Each of the 10 crystals that contain sulfur in the table was calculated with LDA in GPAW 26.7.0, and the table gives the resulting bulk modulus and band gap.

| crystal | structure | bulk modulus (GPa) | band gap (eV) |
|---|---|---|---|
| LiAlS2 | R-3m | 71 | 2.4 |
| BeGaAgS3 | P-1 | 63 | 1.8 |
| MgHgS2 | P3m1 | 63 | 0.8 |
| GaInS3 | R3c | 93 | 0.4 |
| Se3S | Im-3m | 90 | 0.0 |
| Cd2SnS3 | P-3m1 | 84 | 0.0 |
| Sn2SeS | P4/mmm | 62 | 0.0 |
| CdHgTeS | P3m1 | 54 | 0.0 |
| ZnHgSeS | P3m1 | 65 | 0.0 |
| SeS | P4/mmm | 93 | 0.0 |

The mean bulk modulus is 61 GPa for the 3 crystals that contain mercury and 79 GPa for all other entries. In this table, band gap and bulk modulus show no clear relation to each other. Calculations of this kind do not show whether all of these crystals can be made, and some of them exist only on paper.